Calculations with UPET 0.3.1 at the PET-OMat-S level have now been completed for 7 point defects in crystals that contain copper, and the table gives their maximum shift of a host atom and defect formation energy.

| crystal | crystal structure | defect | max. shift of a host atom (Å) | defect formation energy (eV) |
|---|---|---|---|---|
| Ni2Cu | CdI2 type | Ni-on-Cu antisite, cell of 27 atoms | 0.015 | 0.08 |
| Al2Cu | CdI2 type | Cu-on-Al antisite, cell of 27 atoms | 0.046 | 0.33 |
| Cu2SiTe3 | Imm2 | Cu-on-Si antisite, cell of 30 atoms | 0.079 | -0.03 |
| AlCuAg | P3m1 | Ag-on-Al antisite, cell of 27 atoms | 0.159 | 0.17 |
| Cu7AgO4 | C2/m | Ag-on-Cu antisite (site 4 of 4), cell of 36 atoms | 0.243 | 0.59 |
| CrCuS2 | R3m | Cr interstitial, cell of 29 atoms | 0.595 | 1.51 |
| Ga2CuAgO4 | P-6m2 | Ga interstitial, cell of 33 atoms | 1.812 | 2.34 |

As a rule, a higher defect formation energy goes along with a larger maximum shift of a host atom in this table. Against this trend, the Ni-on-Cu antisite in Ni2Cu has a higher defect formation energy than the Cu-on-Si antisite in Cu2SiTe3 (0.08 eV and -0.03 eV), but its maximum shift of a host atom of 0.015 Å is smaller than the 0.079 Å of the Cu-on-Si antisite in Cu2SiTe3. Ranked by defect formation energy, the Ga interstitial in Ga2CuAgO4 stands at the top with 2.34 eV and the Cu-on-Si antisite in Cu2SiTe3 at the bottom with -0.03 eV. All defects considered here are neutral. Their energies refer to atoms exchanged with the pure elements.